This table covers 9 point defects in crystals that contain oxygen. It gives their maximum atomic spin moment and defect formation energy, calculated with PBEsol. The program was VASP.

<table>
<tr><th>crystal</th><th>crystal structure</th><th>defect</th><th>max. spin moment of an atom (μB)</th><th>defect formation energy (eV)</th></tr>
<tr><td>AlFeBi2O6</td><td>R3</td><td>Al-on-Bi antisite (site 2 of 2), cell of 40 atoms</td><td>3.943</td><td>-2.2</td></tr>
<tr><td>NbVO4</td><td>I4_1md</td><td>O vacancy (next to 1 Nb and 2 V), cell of 35 atoms</td><td>1.766</td><td>5.4</td></tr>
<tr><td>Fe2O3</td><td>R-3c</td><td>Li interstitial, cell of 41 atoms</td><td>0.902</td><td>-1.1</td></tr>
<tr><td>InCuO2</td><td>R-3m</td><td>Cu-on-In antisite, cell of 28 atoms</td><td>0.705</td><td>3.0</td></tr>
<tr><td>HfSn3O8</td><td>Cmmm</td><td>Sn vacancy (site 1 of 2), cell of 23 atoms</td><td>0.594</td><td>12.2</td></tr>
<tr><td>ZrHfTiGeO8</td><td>I-4</td><td>Ge vacancy, cell of 59 atoms</td><td>0.555</td><td>11.5</td></tr>
<tr><td>MgTi2P2O10</td><td>P2_1/c</td><td>P vacancy, cell of 29 atoms</td><td>0.381</td><td>12.5</td></tr>
<tr><td>TiO2</td><td>P6_422</td><td>Ti vacancy, cell of 26 atoms</td><td>0.374</td><td>5.1</td></tr>
<tr><td>YAgO2</td><td>P6_3/mmc</td><td>Y vacancy, cell of 31 atoms</td><td>0.258</td><td>12.8</td></tr>
</table>

The maximum atomic spin moment and the defect formation energy tend to move in opposite directions. A larger maximum atomic spin moment usually comes with a lower defect formation energy. An exception: the Sn vacancy in HfSn3O8 has a larger maximum atomic spin moment than the Ti vacancy in TiO2 (0.594 μB against 0.374 μB). Its defect formation energy is higher all the same (12.2 eV against 5.1 eV). A close maximum atomic spin moment does not imply a close defect formation energy. For the P vacancy in MgTi2P2O10 the values are 0.381 μB and 12.5 eV. For the Ti vacancy in TiO2 they are 0.374 μB and 5.1 eV. Each defect is neutral. Its energy assumes atoms are exchanged with the pure elements.